This memo covers 12 crystals that contain indium. For each, density and volume per atom were calculated with AM05, using VASP. These calculations do not show whether all of these crystals can be made. Some exist only on paper.

```
crystal,structure,density (g/cm³),volume per atom (Å³)
In4Cu7Au,P-3m1,10.10,15.08
In2Ag,I4/mcm,8.58,21.77
In2Cu,I4/mcm,8.47,19.15
InGeBiTe4,I-4m2,6.91,31.15
Ga4In,P4/nbm,6.46,20.24
TiIn2MoO6,P4/mmm,6.45,12.09
YSc2In2N5,R-3m,6.43,12.35
SrTiIn2O6,R32,5.74,13.33
InBO3,R-3c,5.46,10.57
In3SbAsP,Imm2,5.37,29.48
In2NiS4,spinel,4.93,20.03
Al3InSb2AsP,Cm,4.25,26.62
```

No clear link between the density and the volume per atom appears in these results. The density of a crystal equals its mean atomic mass over its volume per atom. In units of u and Å³, this ratio times 1.6605 is the density in g/cm³. The 3 crystals that contain oxygen have a mean volume per atom of 12.00 Å³. The others average 21.76 Å³.